Values of net spin moments per atom for 6 crystals of three elements are given below. They were calculated with the unnamed code at the r2SCAN+D3(BJ)-ATM level. Structures were taken from an earlier relaxation with PBE+D3(BJ). Mean atomic mass comes from the chemical formula, not from the calculations.

| crystal | mean atomic mass (u) | net moment per atom (μB) |
|---|---|---|
| LaVS4 (P2/m) | 53.02 | 0.329 |
| LaVSe4 (P2/m) | 84.29 | 0.306 |
| LaVTe4 (P2/m) | 116.71 | 0.286 |
| HfVS4 (P2/m) | 59.61 | 0.170 |
| VSnS4 (P2/m) | 49.65 | 0.167 |
| ReMo3S8 (P-6m2) | 60.88 | 0.073 |

LaVS4 and ReMo3S8 mark the two ends of the net spin moment per atom range. The value is 0.329 μB for LaVS4 and 0.073 μB for ReMo3S8. For these crystals, the mean atomic mass and the net spin moment per atom appear unrelated. The mean net spin moment per atom is 0.307 μB for crystals that contain lanthanum, of which there are 3. For the rest it is 0.137 μB.